Below you find the density of states near the Fermi level and Fermi velocity for 7 crystals of space group P-6m2. The numbers are calculated values. We used rSCAN in GPAW. The structures used here come from an earlier relaxation with r2SCAN. No calculation is behind the mean atomic mass. You can read it off the formula.

| crystal | DOS within 0.2 eV of the Fermi level (states/eV per atom) | mean atomic mass (u) | mean Fermi velocity (×10⁵ m/s) |
|---|---|---|---|
| BaAlGa | 0.60 | 78.0 | 3.4 |
| BaAlPb | 0.49 | 123.8 | 5.8 |
| BaAlGe | 0.47 | 79.0 | 5.1 |
| BaAlSi | 0.47 | 64.1 | 5.0 |
| BaAlSn | 0.45 | 94.3 | 5.4 |
| CuPd2Sn | 0.38 | 98.8 | 6.7 |
| CuAu2Sn | 0.33 | 144.0 | 9.8 |

Of all crystals here, BaAlGa has the highest density of states near the Fermi level: 0.60 states/eV per atom. CuAu2Sn has the lowest density of states near the Fermi level: 0.33 states/eV per atom. The density of states near the Fermi level and the Fermi velocity mostly move in opposite directions here. Where the density of states near the Fermi level is higher, the Fermi velocity is usually lower. Compare BaAlPb with BaAlGe. The density of states near the Fermi level is 0.49 states/eV per atom for BaAlPb and 0.47 states/eV per atom for BaAlGe. By the tendency, you would expect the opposite of what we find: the Fermi velocity of BaAlPb is higher, 5.8 ×10⁵ m/s against 5.1 ×10⁵ m/s. In the series BaAlSi 0.47 states/eV per atom, BaAlGe 0.47 states/eV per atom, BaAlSn 0.45 states/eV per atom, BaAlPb 0.49 states/eV per atom, one element moves down its group. The density of states near the Fermi level goes up at some steps and down at others. The mean density of states near the Fermi level is 0.39 states/eV per atom for the 3 crystals that contain tin. It is 0.51 states/eV per atom for all the others.